A table of density and lattice parameter c for crystals of space group Ccce

This table covers 11 crystals of space group Ccce. The density and lattice parameter c shown for each were computed with PBEsol, and the runs were done in the unnamed plane-wave code.

```json
[
  {"crystal": "Bi2SeO6", "density (g/cm³)": 7.93, "c (Å)": 5.723},
  {"crystal": "CuSn4", "density (g/cm³)": 7.66, "c (Å)": 6.280},
  {"crystal": "Al4Pt", "density (g/cm³)": 5.79, "c (Å)": 5.531},
  {"crystal": "NiSn4", "density (g/cm³)": 7.98, "c (Å)": 6.238},
  {"crystal": "AuSi4", "density (g/cm³)": 6.43, "c (Å)": 5.638},
  {"crystal": "PdSi4", "density (g/cm³)": 4.84, "c (Å)": 5.580},
  {"crystal": "PtSn4", "density (g/cm³)": 9.49, "c (Å)": 6.421},
  {"crystal": "PdSn4", "density (g/cm³)": 8.20, "c (Å)": 6.410},
  {"crystal": "Al4Pd", "density (g/cm³)": 4.14, "c (Å)": 5.470},
  {"crystal": "Al4Cu", "density (g/cm³)": 3.44, "c (Å)": 5.516},
  {"crystal": "AuBi4", "density (g/cm³)": 11.80, "c (Å)": 6.740}
]
```

The density is highest for AuBi4, with 11.80 g/cm³, and lowest for Al4Cu, with 3.44 g/cm³. On the whole, a larger lattice parameter c goes with a higher density, but not in every case. Compare CuSn4 and Bi2SeO6. The lattice parameter c is larger for CuSn4 (6.280 Å against 5.723 Å), but the density of CuSn4 is lower (7.66 g/cm³ against 7.93 g/cm³), contrary to the trend. Along NiSn4 7.98 g/cm³, PdSn4 8.20 g/cm³, PtSn4 9.49 g/cm³, where one element moves down its group and the rest stays the same, the density goes up at every step. Taking only the 3 crystals that contain aluminium, the mean density is 4.46 g/cm³. The remaining crystals average 8.04 g/cm³.